# Results for sheets that contain cadmium: energy above the bulk and layer spacing

Below are energy above the bulk and layer spacing for 8 sheets that contain cadmium, as obtained from calculations with r2SCAN+D3(BJ) in GPAW.

| crystal | form | energy above the bulk (J/m²) | layer spacing (Å) |
|---|---|---|---|
| CdMoTeO6 | 2 layers | 0.553 | 9.023 |
| CdPbTe2 | 2 layers | 0.268 | 8.587 |
| CdSnTeSe | 2 layers | 0.322 | 8.200 |
| CdSnS2 | 2 layers | 0.337 | 7.719 |
| CdI2 | 2 layers | 0.196 | 6.968 |
| CdBr2 | 2 layers | 0.199 | 6.333 |
| CdGeBr6 | 3 layers | 0.200 | 6.145 |
| CdCl2 | 3 layers | 0.199 | 5.880 |

The highest energy above the bulk in the table belongs to CdMoTeO6 (0.553 J/m²), the lowest to CdI2 (0.196 J/m²). Where the layer spacing is larger, the energy above the bulk is usually higher too. CdPbTe2 and CdSnS2 do not follow this tendency. CdPbTe2 has the larger layer spacing (8.587 Å against 7.719 Å), but its energy above the bulk is lower (0.268 J/m² against 0.337 J/m²). Averaged over the 3 entries that contain tellurium, the energy above the bulk is 0.381 J/m², compared with 0.226 J/m² for the rest.